### Calculated formation energy, density, lattice parameter a and lattice parameter b of crystals of space group Cmm2

I have now computed formation energy, density, lattice parameter a and lattice parameter b for 7 crystals of space group Cmm2 with HSE06, running the unnamed code, and the results are collected in the following table.

| crystal | formation energy (eV/atom) | density (g/cm³) | a (Å) | b (Å) |
|---|---|---|---|---|
| Zr2TiSiO8 | -3.159 | 4.956 | 6.490 | 6.54 |
| Zr2TiGeO8 | -2.937 | 5.308 | 6.603 | 6.61 |
| Zr2HfTiO8 | -3.453 | 6.154 | 6.752 | 6.77 |
| Cu3AsSe2S2 | -0.241 | 5.076 | 7.594 | 7.74 |
| FeCu3Se2S2 | -0.296 | 4.677 | 7.667 | 7.84 |
| MnCu3Se2S2 | -0.323 | 4.436 | 7.759 | 8.06 |
| YScAg2S4 | -1.454 | 4.821 | 9.095 | 9.13 |

Ordering the table by lattice parameter b gives the same sequence as ordering it by lattice parameter a, without a single exception. Among these results, Zr2TiSiO8 has the smallest lattice parameter a (6.490 Å) and YScAg2S4 the largest lattice parameter a (9.095 Å). I should add that these calculations say nothing about whether every one of these crystals can be made. Some exist only on paper.